For 17 films that contain germanium, the ionisation energy and minimum direct gap were calculated with HSE06 using VASP 6.6.1, and the results are collected in the following table. Structural relaxation had already been done with PBE, and the calculations use those structures.

| crystal | crystal structure | film | ionisation energy (eV) | minimum direct gap (eV) |
|---|---|---|---|---|
| Si3GeSn2(11-20) | P3m1 | 8.4 Å, H-capped | 5.07 | 1.9 |
| Ge2Sb2Te5(010) | Cm | 6.1 Å | 4.82 | 1.0 |
| GeO2(0001) | P3_221 | 7.7 Å | 9.55 | 4.3 |
| In2Ge2O7(110) | C2/m | 10.6 Å | 8.62 | 3.3 |
| GeSnO4(100) | P-42_1m | 9.3 Å | 9.27 | 3.1 |
| MgGeN2(11-20) | P3m1 | 9.7 Å | 5.65 | 1.9 |
| SiGe(11-20) | R-3m | 7.9 Å, H-capped | 5.04 | 1.8 |
| Ge3N4(0001) | P6_3/m | 7.8 Å | 6.75 | 1.8 |
| Ge2TeS(010) | Cm | 16.1 Å | 5.19 | 1.3 |
| Ge2SnTe3(010) | Cm | 4.3 Å | 4.96 | 1.1 |
| Si4GeSn(010) | Imm2 | 8.1 Å, H-capped | 4.90 | 1.6 |
| Mg2GeSe3(11-20) | P-3m1 | 3.9 Å | 6.30 | 3.0 |
| SiGe2(100) | Pmn2_1 | 4.0 Å, H-capped | 5.48 | 2.9 |
| SiGe3Sn2(010) | Cm | 8.5 Å, H-capped | 5.00 | 1.9 |
| GeSnN2(010) | Ima2 | 11.7 Å | 4.82 | 1.7 |
| NaGeN(11-20) | P6_3mc | 9.3 Å | 3.56 | 1.6 |
| Si2GeN4(010) | P2_1/m | 7.5 Å | 6.65 | 2.1 |

On the whole, a higher ionisation energy goes with a larger minimum direct gap in this table. Against this trend, Ge3N4(0001) has a higher ionisation energy than SiGe2(100) (6.75 eV and 5.48 eV), but a minimum direct gap that is smaller, 1.8 eV as opposed to 2.9 eV.

Further, the minimum direct gap of Ge2TeS(010) (1.3 eV) is smaller than that of SiGe3Sn2(010) (1.9 eV), even though Ge2TeS(010) has the higher ionisation energy of the two, with 5.19 eV against 5.00 eV. A mean minimum direct gap of 3.6 eV is found for the 3 crystals that contain oxygen, compared with 1.8 eV for the others.